## Minimum direct gap, electron affinity and ionisation energy across films with (111) faces

This table holds calculated values of minimum direct gap, electron affinity and ionisation energy for 9 films with (111) faces. The calculations used r2SCAN and were run in VASP 6.6.1.

\begin{tabular}{lrrrrr}
\hline
crystal & crystal structure & film & minimum direct gap (eV) & electron affinity (eV) & ionisation energy (eV) \\
\hline
Sn(111) & diamond & 3.8 Å, H-capped & 0.868 & 4.20 & 5.070 \\
Cu2O(111) & Pn-3m & 4.9 Å & 0.969 & 4.32 & 5.271 \\
Rb2PtI6(111) & Fm-3m & 6.4 Å & 1.205 & 4.61 & 5.769 \\
K2PtBr6(111) & Fm-3m & 12.2 Å & 1.594 & 4.97 & 6.535 \\
Mg2Sn(111) & antifluorite & 7.8 Å & 1.599 & 2.84 & 3.580 \\
Rb2S(111) & antifluorite & 18.1 Å & 2.416 & 0.76 & 3.003 \\
C(111) & diamond & 22.6 Å, H-capped & 2.970 & 0.43 & 3.401 \\
Cs2SnCl6(111) & Fm-3m & 17.9 Å & 3.308 & 3.81 & 7.115 \\
BaCl2(111) & fluorite & 4.2 Å & 6.007 & 1.47 & 7.351 \\
\hline
\end{tabular}

The electron affinity is largest for K2PtBr6(111) at 4.97 eV and smallest for C(111) at 0.43 eV. The minimum direct gap and the electron affinity tend to move in opposite directions. Where the minimum direct gap is larger, the electron affinity is mostly smaller. K2PtBr6(111) and Sn(111) go against this tendency. K2PtBr6(111) has the larger minimum direct gap (1.594 eV against 0.868 eV), yet its electron affinity, 4.97 eV, is larger than that of Sn(111), 4.20 eV. K2PtBr6(111) and Mg2Sn(111) have nearly the same minimum direct gap, 1.594 eV and 1.599 eV, but clearly different electron affinities, 4.97 eV and 2.84 eV.